## Computed density and lattice parameter a across crystals of space group Pmm2 that contain arsenic

For 6 crystals of space group Pmm2 that contain arsenic, the density and lattice parameter a were calculated in SIESTA at the optB88-vdW level and are listed below. No calculation is behind the mean atomic mass. It is fixed by the formula.

```
crystal,density (g/cm³),mean atomic mass (u),a (Å)
AlIn5As4N2,5.5,77.4,3.99
AlIn5Sb2As4,5.1,95.4,4.44
AlInAsN,5.0,57.7,3.49
AlIn5As4P2,4.8,80.2,4.27
AlInSbAs,4.7,84.6,4.37
AlInAsP,4.1,61.9,4.13
```

By and large, lattice parameter a increases along with mean atomic mass across these crystals. One exception: AlIn5As4N2 has the higher mean atomic mass (77.4 u against 61.9 u for AlInAsP), yet its lattice parameter a (3.99 Å) is smaller than that of AlInAsP (4.13 Å). At the top of the lattice parameter a range sits AlIn5Sb2As4 with 4.44 Å. At the bottom is AlInAsN with 3.49 Å.